Calculated values of distance to the site's neighbours and change in volume per atom for 6 bismuth-doped crystals follow. Method: HSEsol. Program: unnamed code.

```json
[
  {"crystal": "ZrO2", "crystal structure": "P2_1/c", "defect": "Bi-doped, cell of 48 atoms", "mean distance to neighbours (Å)": 2.24, "change in volume (%)": 1.2},
  {"crystal": "CdSiP2", "crystal structure": "I-42d", "defect": "Bi-doped, cell of 40 atoms", "mean distance to neighbours (Å)": 2.74, "change in volume (%)": 1.2},
  {"crystal": "Pt2Ge", "crystal structure": "P31m", "defect": "Bi-doped, cell of 54 atoms", "mean distance to neighbours (Å)": 2.71, "change in volume (%)": 1.4},
  {"crystal": "Ag2HgSnTe2Se2", "crystal structure": "Fmm2", "defect": "Bi-doped, cell of 32 atoms", "mean distance to neighbours (Å)": 2.90, "change in volume (%)": 1.5},
  {"crystal": "AlRu", "crystal structure": "CsCl type", "defect": "Bi-doped, cell of 32 atoms", "mean distance to neighbours (Å)": 2.62, "change in volume (%)": 2.3},
  {"crystal": "MoN", "crystal structure": "WC type", "defect": "Bi-doped, cell of 36 atoms", "mean distance to neighbours (Å)": 2.38, "change in volume (%)": 3.8}
]
```

No clear relation between the distance to the site's neighbours and the change in volume per atom is seen in this table.